**Density, volume per atom and bulk modulus in a set of crystals that contain silver**

Below are the density, volume per atom and bulk modulus of 11 crystals that contain silver. We calculated them with r2SCAN, using the unnamed code. Unlike the other values, the mean atomic mass is simply worked out from the formula.

```
crystal,density (g/cm³),mean atomic mass (u),volume per atom (Å³),bulk modulus (GPa)
AgRu3 (P4/mmm),11.808,103,14.452,231.1
InAgTeSe (P1),7.115,107,25.046,44.5
Ba2AgSbO6 (I4/m),6.828,60,14.598,112.6
AlAg (WC type),6.828,67,16.398,104.4
AlAg (P-3m1),6.768,67,16.544,99.2
AlAg (P-6m2),6.742,67,16.607,98.7
Ag2HgSnTe3S (Cc),6.267,119,31.460,42.7
LiAg (CsCl type),6.152,57,15.493,46.0
AlCu2AgTe4 (I-42m),5.794,97,27.669,54.3
Al3CoAg (P3m1),5.407,50,15.216,125.9
Al6Ag (R-3),3.937,39,16.253,93.8
```

Crystals with a higher bulk modulus tend to have a smaller volume per atom. The rule is not strict. Compare AlAg (P-3m1) and LiAg. AlAg (P-3m1) has the higher bulk modulus, 99.2 GPa against 46.0 GPa. But its volume per atom, 16.544 Å³, is larger than the 15.493 Å³ of LiAg. AgRu3 has the highest bulk modulus in the table, at 231.1 GPa. Ag2HgSnTe3S has the lowest bulk modulus, at 42.7 GPa.